The density and maximum atomic spin moment of 14 crystals of three elements are shown below. They were computed with the unnamed plane-wave code at the HISS level.

| crystal | density (g/cm³) | max. spin moment of an atom (μB) |
|---|---|---|
| VPbO2 (R-3m) | 8.4 | 1.7 |
| NbVO4 (Pmn2_1) | 4.7 | 1.6 |
| Y2NiO4 (I4/mmm) | 6.0 | 1.7 |
| Fe2NiPt5 (I4/mmm) | 16.5 | 3.6 |
| Al2NiS4 (C2/m) | 3.4 | 1.6 |
| VSnO4 (Cmmm) | 6.1 | 0.9 |
| MnAlCu2 (Heusler) | 6.3 | 4.4 |
| GdScO3 (Pnma) | 6.7 | 6.9 |
| BaCo2O3 (Cmmm) | 5.8 | 0.9 |
| SrCuO2 (Cmcm) | 5.5 | 0.8 |
| TiAlAg2 (P4/mmm) | 7.1 | 1.2 |
| NiAgO2 (R-3m) | 7.2 | 1.3 |
| IrWO4 (I4_1md) | 11.2 | 0.6 |
| TiVO4 (Pmn2_1) | 4.1 | 0.9 |

The maximum atomic spin moment ranges from 0.6 μB for IrWO4 to 6.9 μB for GdScO3. No clear link between the density and the maximum atomic spin moment appears in these data.